Sheets that contain tungsten: layer spacing and band gap

The table below lists the layer spacing and band gap of 10 sheets that contain tungsten, all calculated with rev-vdW-DF2 in VASP 6.6.1.

```json
[
  {"crystal": "WCl2O2", "form": "2 layers", "layer spacing (Å)": 8.06, "band gap (eV)": 1.9},
  {"crystal": "W2MoSe2S4", "form": "2 layers", "layer spacing (Å)": 6.32, "band gap (eV)": 1.3},
  {"crystal": "WMo2Se6", "form": "2 layers", "layer spacing (Å)": 6.52, "band gap (eV)": 1.2},
  {"crystal": "WO2", "form": "parallel, O over a hollow", "layer spacing (Å)": 5.03, "band gap (eV)": 1.2},
  {"crystal": "WMoTe2S2", "form": "3 layers", "layer spacing (Å)": 6.89, "band gap (eV)": 1.0},
  {"crystal": "WS3", "form": "2 layers", "layer spacing (Å)": 5.73, "band gap (eV)": 1.0},
  {"crystal": "WMoSe2S2", "form": "2 layers", "layer spacing (Å)": 6.38, "band gap (eV)": 0.9},
  {"crystal": "WTeS", "form": "parallel, S over W", "layer spacing (Å)": 6.59, "band gap (eV)": 0.2},
  {"crystal": "WMoO6", "form": "3 layers", "layer spacing (Å)": 7.40, "band gap (eV)": 0.0},
  {"crystal": "WAsBr", "form": "2 layers", "layer spacing (Å)": 6.86, "band gap (eV)": 0.0}
]
```

The largest layer spacing belongs to WCl2O2 (8.06 Å), while WO2 has the smallest (5.03 Å). Among these crystals, no consistent link between the band gap and the layer spacing stands out.